## Densities of crystals of space group Pnnm

Here we look at 11 crystals of space group Pnnm. Their densities were calculated with PBE in VASP and are given in the table. Unlike the other columns, the mean atomic mass is not calculated here but taken from the formula.

```
crystal   density (g/cm³)  mean atomic mass (u)
Mg3B2O6             3.013                 17.32
CrGeTe2             6.151                 94.96
Ag3Pd              10.437                107.51
CrB4                4.302                 19.05
CuAuSn2             9.541                124.48
CuAs2               6.410                 71.13
Ag3Pt              12.606                129.67
Al2O3               2.449                 20.39
Mg3B2Se6            3.907                 51.67
FeB4                4.585                 19.82
NiAg3               9.882                 95.58
```

As a rule of thumb for this table, the mean atomic mass is higher in crystals whose density is higher. CrB4 and Al2O3 go against this. Although CrB4 has the higher density of the two, 4.302 g/cm³ against 2.449 g/cm³, its mean atomic mass is lower, 19.05 u against 20.39 u. Although the atoms of Al2O3 are heavier, it is the less dense of the two because they take up more room, with a volume per atom of 13.8 Å³ against 7.4 Å³ for CrB4. Density is the mean atomic mass divided by the volume per atom, so the extra room outweighs the extra mass.